r2SCAN calculations in the unnamed plane-wave code supply the degree of spin polarisation near the Fermi level and maximum atomic spin moment for the 10 crystals of three elements of this table. Structural relaxation preceded these calculations and used PBEsol. The mean atomic mass is not a calculated result but follows from the formula.

```json
[
  {"crystal": "SmMn2Si2", "structure": "I4/mmm", "degree of spin polarisation (%)": 37.4, "mean atomic mass (u)": 63.28, "max. spin moment of an atom (μB)": 5.37},
  {"crystal": "Fe3TeO6", "structure": "R3", "degree of spin polarisation (%)": 15.8, "mean atomic mass (u)": 39.11, "max. spin moment of an atom (μB)": 3.68},
  {"crystal": "Fe5Pd4Pt", "structure": "P4/mmm", "degree of spin polarisation (%)": 55.8, "mean atomic mass (u)": 90.00, "max. spin moment of an atom (μB)": 3.22},
  {"crystal": "CrFeGe", "structure": "P-62m", "degree of spin polarisation (%)": 16.0, "mean atomic mass (u)": 60.16, "max. spin moment of an atom (μB)": 2.56},
  {"crystal": "Co2CuAg", "structure": "Cm", "degree of spin polarisation (%)": 57.9, "mean atomic mass (u)": 72.32, "max. spin moment of an atom (μB)": 1.93},
  {"crystal": "FeCoB2", "structure": "Pmn2_1", "degree of spin polarisation (%)": 57.6, "mean atomic mass (u)": 34.10, "max. spin moment of an atom (μB)": 1.67},
  {"crystal": "AlCo2Cu", "structure": "C2/c", "degree of spin polarisation (%)": 43.4, "mean atomic mass (u)": 52.10, "max. spin moment of an atom (μB)": 1.66},
  {"crystal": "Rb2OsBr6", "structure": "Fm-3m", "degree of spin polarisation (%)": 100.0, "mean atomic mass (u)": 93.40, "max. spin moment of an atom (μB)": 1.23},
  {"crystal": "In2CoCu", "structure": "P4/mmm", "degree of spin polarisation (%)": 27.7, "mean atomic mass (u)": 88.03, "max. spin moment of an atom (μB)": 0.95},
  {"crystal": "Co2RhW", "structure": "P4/mmm", "degree of spin polarisation (%)": 4.6, "mean atomic mass (u)": 101.15, "max. spin moment of an atom (μB)": 0.73}
]
```

In this table, the degree of spin polarisation near the Fermi level and the mean atomic mass show no clear relation. With almost equal degree of spin polarisation near the Fermi level, 57.9 % for Co2CuAg and 57.6 % for FeCoB2, the two differ clearly in mean atomic mass: 72.32 u against 34.10 u. Of the crystals listed, Rb2OsBr6 has the highest degree of spin polarisation near the Fermi level, at 100.0 %, and Co2RhW the lowest, at 4.6 %.